For 17 crystals that contain mercury, Young's modulus and transverse speed of sound were calculated with PET-OMat-S+D3(BJ) in UPET and are given in the table.

| crystal | Young's modulus (GPa) | transverse speed of sound (km/s) |
|---|---|---|
| Hg4Te3Se (Cm) | 30.47 | 1.20 |
| TlAgHg2Te4 (I-42m) | 33.88 | 1.31 |
| Cd5HgTe3Se3 (Cm) | 31.73 | 1.38 |
| HgCdSe2 (R3m) | 37.46 | 1.43 |
| Hg2SeS (P-4m2) | 42.68 | 1.43 |
| Cd4HgTeSe4 (Cm) | 36.00 | 1.47 |
| Cd3HgTe2SeS (Cm) | 35.93 | 1.47 |
| ZnCdHgTe3 (P3m1) | 38.00 | 1.48 |
| ZnCd4HgSe5S (P1) | 42.06 | 1.63 |
| ZnHg2SeS2 (P3m1) | 48.94 | 1.63 |
| MgCdHg2SeS3 (Pm) | 42.86 | 1.65 |
| Zn3HgTe4 (P3m1) | 47.52 | 1.69 |
| Mg2CdHgSeS3 (Amm2) | 42.23 | 1.85 |
| Zn3HgSe4 (Cm) | 58.34 | 1.90 |
| Lu2HgS4 (spinel) | 67.47 | 1.93 |
| Mg3Zn3Hg2Se4S4 (P1) | 52.08 | 1.99 |
| Zn4Be2Cd3Hg3S12 (Cm) | 60.80 | 2.08 |

A tendency showed between Young's modulus and transverse speed of sound: the two mostly rose together. Against this tendency, ZnHg2SeS2 had a higher Young's modulus than Mg2CdHgSeS3 (48.94 GPa and 42.23 GPa) but a lower transverse speed of sound (1.63 km/s and 1.85 km/s). The 7 crystals that contain tellurium had a mean Young's modulus of 36.22 GPa, the others one of 49.49 GPa.